Computed values of formation energy and minimum direct gap for crystals of space group R-3m that contain nitrogen

The following values of formation energy and minimum direct gap were computed for 11 crystals of space group R-3m that contain nitrogen. All calculations were performed with PBE in Quantum ESPRESSO 7.5.

```
crystal	formation energy (eV/atom)	minimum direct gap (eV)
MgSiN2	-0.8934	4.99
Y3AlN4	-1.4374	1.22
ZrSi5N8	-0.8058	1.59
Sc6InN7	-1.5926	1.19
Y2Hf2InN5	-1.3776	1.05
LaY4N5	-1.6150	0.45
Sc3Al4GaN8	-1.2474	1.36
ZrCdN2	-0.6851	2.12
V3Al3N8	-0.7856	0.41
YIn3N4	-0.2059	0.49
Sc3AlN4	-1.7089	1.52
```

Of the crystals listed, MgSiN2 has the largest minimum direct gap (4.99 eV), while V3Al3N8 has the smallest minimum direct gap (0.41 eV). For the crystals listed here, the formation energy cannot be predicted from the minimum direct gap in any clear way.